### Calculation results for fluorine-doped crystals that contain oxygen, change in volume per atom, distance to the site's neighbours and maximum gap near the Fermi level

Below are 10 fluorine-doped crystals that contain oxygen. For each, the change in volume per atom, distance to the site's neighbours and maximum gap near the Fermi level were calculated. The calculations used PBE in VASP 6.6.1.

```json
[
  {"crystal": "HfSnO4", "crystal structure": "Cmmm", "defect": "F-doped, cell of 24 atoms", "change in volume (%)": 2.964, "mean distance to neighbours (Å)": 2.271, "max. gap near the Fermi level (eV)": 1.941},
  {"crystal": "Al2O3", "crystal structure": "R-3c", "defect": "F-doped, cell of 40 atoms", "change in volume (%)": 2.637, "mean distance to neighbours (Å)": 2.096, "max. gap near the Fermi level (eV)": 5.300},
  {"crystal": "MgO", "crystal structure": "rock salt", "defect": "F-doped, cell of 54 atoms", "change in volume (%)": 2.070, "mean distance to neighbours (Å)": 2.240, "max. gap near the Fermi level (eV)": 4.146},
  {"crystal": "Mg3Zn2CdO6", "crystal structure": "P3m1", "defect": "F-doped, cell of 36 atoms", "change in volume (%)": 1.755, "mean distance to neighbours (Å)": 2.294, "max. gap near the Fermi level (eV)": 0.383},
  {"crystal": "ZrHf2TiO8", "crystal structure": "Pmm2", "defect": "F-doped, cell of 24 atoms", "change in volume (%)": 1.243, "mean distance to neighbours (Å)": 2.051, "max. gap near the Fermi level (eV)": 3.429},
  {"crystal": "TiO2", "crystal structure": "I4_1/amd", "defect": "F-doped, cell of 30 atoms", "change in volume (%)": 0.672, "mean distance to neighbours (Å)": 2.139, "max. gap near the Fermi level (eV)": 2.235},
  {"crystal": "SrTiO3", "crystal structure": "cubic perovskite", "defect": "F-doped, cell of 40 atoms", "change in volume (%)": 0.601, "mean distance to neighbours (Å)": 2.092, "max. gap near the Fermi level (eV)": 1.895},
  {"crystal": "Ta2O5", "crystal structure": "Cmmm", "defect": "F-doped, cell of 28 atoms", "change in volume (%)": 0.381, "mean distance to neighbours (Å)": 2.044, "max. gap near the Fermi level (eV)": 2.224},
  {"crystal": "KLaTi2O6", "crystal structure": "Amm2", "defect": "F-doped, cell of 30 atoms", "change in volume (%)": 0.229, "mean distance to neighbours (Å)": 2.083, "max. gap near the Fermi level (eV)": 2.123},
  {"crystal": "Sr2CaO3", "crystal structure": "P-3m1", "defect": "F-doped, −2.4% biaxial strain in the (0001) plane, cell of 24 atoms", "change in volume (%)": 0.164, "mean distance to neighbours (Å)": 2.578, "max. gap near the Fermi level (eV)": 3.158}
]
```

In maximum gap near the Fermi level, F-doped Al2O3 leads the table with 5.300 eV. F-doped Mg3Zn2CdO6 comes last with 0.383 eV. Here the change in volume per atom does not follow the maximum gap near the Fermi level in any clear pattern.